Volume per atom and density for crystals that contain lithium

I computed volume per atom and density for 8 crystals that contain lithium with CHGNet 0.3.0+D3(BJ), using the chgnet package. The results are in the table. Unlike the other columns, the mean atomic mass needs no calculation. The formula gives it.

```
crystal       structure  mean atomic mass (u)  volume per atom (Å³)  density (g/cm³)
LiI           rock salt                 66.92                  24.8            4.481
NaLiIn4Ag2S8         C2                 60.09                  24.0            4.163
LiScS2             P3m1                 29.00                  20.3            2.370
Li5BrCl4           Immm                 25.64                  16.8            2.537
LiC                Immm                  9.48                  11.7            1.341
Li2TaNbO6            R3                 38.37                  11.1            5.739
LiNO3              R-3c                 13.79                   9.7            2.365
Li2BeSiO4            Pc                 14.37                   8.8            2.726
```

LiI has the largest volume per atom in the table, 24.8 Å³. Li2BeSiO4 has the smallest, 8.8 Å³. The mean atomic mass and the volume per atom tend to rise together in this table. Compare Li2TaNbO6 and Li5BrCl4. The mean atomic mass of Li2TaNbO6 is higher (38.37 u against 25.64 u), but its volume per atom, 11.1 Å³, is smaller than that of Li5BrCl4, 16.8 Å³. 3 crystals contain oxygen. Their volume per atom averages 9.9 Å³, against 19.5 Å³ for the remaining ones. I cannot tell from these calculations whether every crystal here can be made. Some of them exist only on paper.